### Calculated band gaps for crystals that contain germanium

Listed below are 10 crystals that contain germanium together with their band gaps, as obtained from calculations with HLE17 in VASP. The underlying structures are those obtained from an earlier relaxation with r2SCAN. No calculation is involved in the mean atomic mass, which is fixed by the chemical formula.

| crystal | band gap (eV) | mean atomic mass (u) |
|---|---|---|
| GeSn (P-3m1) | 0.0 | 95.7 |
| Au2GeTe3 (Imm2) | 0.0 | 141.6 |
| HfGeSe4 (I4_1/a) | 0.0 | 94.5 |
| SrGeO3 (cubic perovskite) | 0.5 | 41.6 |
| CdAg2GeSe4 (I-42m) | 0.7 | 89.6 |
| Si11Ge (P3m1) | 1.4 | 31.8 |
| Sr2SiGeO6 (Fm-3m) | 1.5 | 37.2 |
| SiGeSn2O8 (I-4m2) | 2.1 | 38.8 |
| MgGeO3 (Cmcm) | 3.3 | 29.0 |
| HfGeO4 (I4_1/a) | 4.6 | 52.5 |

A comparison of group means shows that the 5 crystals that contain oxygen average 2.4 eV in band gap, and the others 0.4 eV. As a rule, though not without exceptions, a higher mean atomic mass is accompanied by a smaller band gap. Against this tendency, HfGeO4 has a higher mean atomic mass than Si11Ge (52.5 u and 31.8 u) but a larger band gap (4.6 eV and 1.4 eV).